### Computed surface energy, ionisation energy and band gap of films with (110) faces

The surface energy, ionisation energy and band gap of 12 films with (110) faces, calculated at the AM05 level with SIESTA, are listed in the table.

```
crystal       crystal structure    film  surface energy (J/m²)  ionisation energy (eV)  band gap (eV)
YSc2N3(110)              I4/mmm   4.6 Å                  1.117                    2.63            0.3
InN(110)            zinc blende  12.5 Å                  1.358                    5.14            0.4
ZnSnSb2(110)              I-42d   4.4 Å                  0.445                    4.70            0.6
GaAs(110)           zinc blende  16.0 Å                  0.655                    4.78            0.9
BaO(110)              rock salt   5.9 Å                  1.128                    1.70            1.0
Ba2PtH6(110)               Cmce  10.9 Å                  0.528                    3.47            2.1
ZrNF(110)          half-Heusler   9.1 Å                  1.019                    4.59            2.8
RbNaHI(110)                P4mm   9.2 Å                  0.093                    4.15            3.4
NaBr(110)             rock salt  10.5 Å                  0.272                    5.66            3.8
ZnCl2(110)                I-42d   8.3 Å                  0.252                    7.53            3.9
HfO2(110)              I4_1/amd   5.7 Å                  1.543                    6.62            4.1
MgF2(110)                rutile  16.4 Å                  0.682                    8.48            5.7
```

No clear relation between surface energy and band gap is apparent in this set. A mean surface energy of 1.165 J/m² is found for the 3 crystals that contain nitrogen, and of 0.622 J/m² for the others. The surface energies range from 0.093 J/m² for RbNaHI(110) to 1.543 J/m² for HfO2(110).